For this table we calculated the Poisson's ratio, minimum optical phonon frequency and mean nearest-neighbour distance of 8 crystals of space group Pmc2_1 that contain silicon, using SevenNet-l3i5 as implemented in SevenNet 0.13.0.

| crystal | Poisson's ratio | min. optical phonon at Γ (cm⁻¹) | mean nearest-neighbour distance (Å) |
|---|---|---|---|
| Mg3NiSi2O8 | 0.253 | 95 | 1.7722 |
| Ni3PdSi4 | 0.373 | 69 | 2.3152 |
| Ni3IrSi4 | 0.369 | 67 | 2.3198 |
| Ni2SiGe | 0.363 | 115 | 2.3213 |
| PdRuSi2 | 0.358 | 77 | 2.4275 |
| Pt4SiGe | 0.454 | 28 | 2.4540 |
| Pd4SiGe | 0.425 | 46 | 2.4581 |
| ZrTiSi2 | 0.274 | 134 | 2.5559 |

Among the crystals in the table, ZrTiSi2 has the highest minimum optical phonon frequency at 134 cm⁻¹, and Pt4SiGe has the lowest at 28 cm⁻¹. As a rule of thumb for this set, the higher the Poisson's ratio, the lower the minimum optical phonon frequency, with some exceptions. The trend does not hold for Ni3PdSi4 and Ni3IrSi4. Ni3PdSi4 has a higher Poisson's ratio than Ni3IrSi4 (0.373 and 0.369). Its minimum optical phonon frequency of 69 cm⁻¹ is still higher than the 67 cm⁻¹ of Ni3IrSi4.